Calculations with PET-MAD-S 1.6 in UPET provide the longitudinal speed of sound, estimated Vickers hardness and volume per atom of 7 crystals that contain indium, which are given in the table below.

```
crystal	structure	longitudinal speed of sound (km/s)	estimated Vickers hardness (GPa)	volume per atom (Å³)
Ga2InB3As2P4	P1	6.3	10	17.24
Al3In3Sb2AsP3	Amm2	4.8	5	25.93
Ga3InSb2As2	Fmm2	4.2	5	27.15
Al2In2SbAs3	Pm	4.5	4	26.98
GaIn2SbAs2	I-4m2	4.0	4	28.48
In5As3P2	Imm2	4.2	4	27.29
In4SbAs3	P-43m	3.8	3	29.97
```

In general, a larger volume per atom goes together with a lower longitudinal speed of sound. For the 3 crystals that contain phosphorus, the longitudinal speed of sound averages 5.1 km/s, against 4.1 km/s for the other crystals.